### Films with (110) faces compared by density of states near the Fermi level and work function

The table below lists the density of states near the Fermi level and work function of 7 films with (110) faces, all calculated with PW91 in Quantum ESPRESSO 7.5. Before these calculations, the structures were relaxed using PBEsol, which is not the method used for the values here.

| crystal | crystal structure | film | DOS within 0.2 eV of the Fermi level (states/eV per atom) | work function (eV) |
|---|---|---|---|---|
| Ga2Cu(110) | – | 10 Å, Ga at the surface | 0.3 | 4.5 |
| Sc2ZnPt(110) | – | 9 Å, Sc at the surface | 0.8 | 3.7 |
| Ga6Cu5Pt4(110) | – | 10 Å, Pt at the surface | 0.5 | 5.0 |
| TiN(110) | rock salt | 10.4 Å | 0.5 | 3.2 |
| ScTaZnPt(110) | – | 9 Å, Ta at the surface | 0.8 | 4.3 |
| ZnPdRuPb(110) | P4mm | 11.4 Å | 0.6 | 4.4 |
| AlRu(110) | CsCl type | 12.6 Å | 0.9 | 4.7 |

Across the table, the work function does not follow the density of states near the Fermi level in any clear way. Of the crystals listed, AlRu(110) has the highest density of states near the Fermi level (0.9 states/eV per atom) and Ga2Cu(110) the lowest (0.3 states/eV per atom).